## Volume per atom and heat capacity at 300 K in a set of crystals that contain tungsten

We calculated the volume per atom and heat capacity at 300 K of 17 crystals that contain tungsten with PET-OMAD-S, using UPET 0.3.1, and the results are collected in the table.

| crystal | structure | volume per atom (Å³) | isobaric heat capacity at 300 K (J/(K·mol of atoms)) |
|---|---|---|---|
| Ta7W | Im-3m | 17.349 | 24.7 |
| ReW | CsCl type | 15.162 | 24.4 |
| KW3 | Fm-3m | 17.138 | 24.4 |
| CuW | P4/nmm | 13.862 | 24.1 |
| TaRuWMo | F-43m | 15.433 | 24.0 |
| W2Mo | I4/mmm | 15.577 | 23.8 |
| TiW2 | I4/mmm | 15.668 | 23.6 |
| Ni8WMo | P4/m | 11.266 | 23.5 |
| WAs | I4_1md | 15.980 | 23.5 |
| VW | Fd-3m | 14.393 | 23.3 |
| W3Si | Pm-3n | 14.724 | 23.2 |
| Al5W | P6_322 | 15.114 | 22.5 |
| NbWSi4 | P4/mmm | 13.879 | 22.1 |
| WP | I4_1md | 14.285 | 21.7 |
| WPbO4 | I4_1/a | 14.847 | 20.2 |
| NiW2B2 | Immm | 10.175 | 19.8 |
| Ca2WMoO8 | I-4 | 12.782 | 19.3 |

There is a tendency here: where the heat capacity at 300 K is higher, the volume per atom is mostly larger as well. Ni8WMo does not fit this tendency: its heat capacity at 300 K is higher than that of WPbO4 (23.5 J/(K·mol of atoms) against 20.2 J/(K·mol of atoms)), yet its volume per atom is smaller (11.266 Å³ against 14.847 Å³). The highest heat capacity at 300 K in the table belongs to Ta7W, at 24.7 J/(K·mol of atoms), and the lowest to Ca2WMoO8, at 19.3 J/(K·mol of atoms). A close match in heat capacity at 300 K does not guarantee one in volume per atom. Ni8WMo and VW, at 23.5 J/(K·mol of atoms) and 23.3 J/(K·mol of atoms), have volumes per atom of 11.266 Å³ and 14.393 Å³.